### Densities of states near the Fermi level in a set of crystals that contain zirconium

Using r2SCAN in GPAW, the densities of states near the Fermi level were calculated for 13 crystals that contain zirconium, and these values make up the table below. All calculations were done on structures that had previously been relaxed with PBE. While the other values come from the calculations, the mean atomic mass is fixed by the formula of each crystal.

```
crystal      structure  DOS within 0.2 eV of the Fermi level (states/eV per atom)  mean atomic mass (u)
ZrTi2N3          P-3m1                                                       0.36                 38.16
ZrTiC2           P-6m2                                                       0.13                 40.78
ZrSi2             Cmcm                                                       0.21                 49.13
ZrPdSi2         P4/mmm                                                       0.43                 63.45
Zr2HfC3         I4/mmm                                                       0.12                 66.16
Zr4AlInC2        P-6m2                                                       0.28                 66.34
Zr2NiP          P2_1/m                                                       0.64                 68.03
Zr3C            P6_322                                                       0.84                 71.42
ZrGa8           I4/mmm                                                       0.52                 72.11
ZrZn2      cubic Laves                                                       1.22                 73.99
ZrRu3C           Pm-3m                                                       0.29                 81.29
ZrCd2      cubic Laves                                                       1.25                105.35
Zr3Hf       Cu3Au type                                                       1.39                113.04
```

The two ends of the range of density of states near the Fermi level are Zr3Hf, with the highest density of states near the Fermi level of 1.39 states/eV per atom, and Zr2HfC3, with the lowest density of states near the Fermi level of 0.12 states/eV per atom. There is a tendency in the table for a higher mean atomic mass to go together with a higher density of states near the Fermi level, even if not every crystal fits it. An example that breaks the trend is Zr2HfC3, whose mean atomic mass of 66.16 u is higher than the 38.16 u of ZrTi2N3, but whose density of states near the Fermi level of 0.12 states/eV per atom is lower than the 0.36 states/eV per atom of ZrTi2N3. Another case that goes against the trend involves ZrRu3C and Zr2NiP, where the mean atomic mass of ZrRu3C (81.29 u) is higher than that of Zr2NiP (68.03 u), while the density of states near the Fermi level of ZrRu3C, at 0.29 states/eV per atom, is lower than that of Zr2NiP, at 0.64 states/eV per atom. The 5 crystals that contain carbon have a mean density of states near the Fermi level of 0.33 states/eV per atom, compared with 0.75 states/eV per atom for the rest.